This table holds the shear modulus, elastic constant C33 and effective hole mass for 15 crystals of space group R3. None of it is measured: the numbers were computed with PBEsol, using the unnamed code. We list the mean atomic mass for reference only, since it comes from the formula and not from the calculations.

| crystal | shear modulus (GPa) | C33 (GPa) | hole mass (mₑ) | mean atomic mass (u) |
|---|---|---|---|---|
| MgZnSn2O6 | 63 | 219 | 2.03 | 42.3 |
| HfZn2SiO6 | 106 | 282 | 2.96 | 43.3 |
| Zn6Se5S | 29 | 128 | 0.29 | 68.3 |
| Al7As6P | 40 | 144 | 0.25 | 47.8 |
| La2MgHfO6 | 58 | 123 | 1.10 | 57.7 |
| MgZnGe2O6 | 81 | 271 | 2.19 | 33.1 |
| Li4TaV2BiO12 | 52 | 219 | 1.61 | 35.6 |
| Sc2AlInO6 | 82 | 266 | 1.63 | 32.8 |
| Zr3Si3N8 | 72 | 349 | 1.48 | 33.6 |
| Sr2CaGa3Sn3H3 | 33 | 55 | 0.07 | 65.3 |
| Mg2SiSnO6 | 96 | 257 | 2.17 | 29.1 |
| Si13Sn | 57 | 181 | 0.21 | 34.6 |
| ZnIn2SnO6 | 57 | 207 | 1.94 | 51.0 |
| MgZnSi2O6 | 101 | 322 | 2.19 | 24.2 |
| AlGa3O6 | 107 | 370 | 1.46 | 33.2 |

Of all the entries, HfZn2SiO6 has the largest effective hole mass, at 2.96 mₑ, and Sr2CaGa3Sn3H3 has the smallest, at 0.07 mₑ. On the whole, the effective hole mass goes up as the shear modulus goes up. Expect some exceptions. An exception to watch for is AlGa3O6. Its shear modulus of 107 GPa is above the 63 GPa of MgZnSn2O6, and still its effective hole mass (1.46 mₑ) is smaller than that of MgZnSn2O6 (2.03 mₑ). Averaged over the 10 crystals that contain oxygen, the effective hole mass is 1.93 mₑ, compared with 0.46 mₑ for the remaining ones. Although HfZn2SiO6 and AlGa3O6 are close in shear modulus (106 GPa and 107 GPa), they are well apart in effective hole mass (2.96 mₑ and 1.46 mₑ).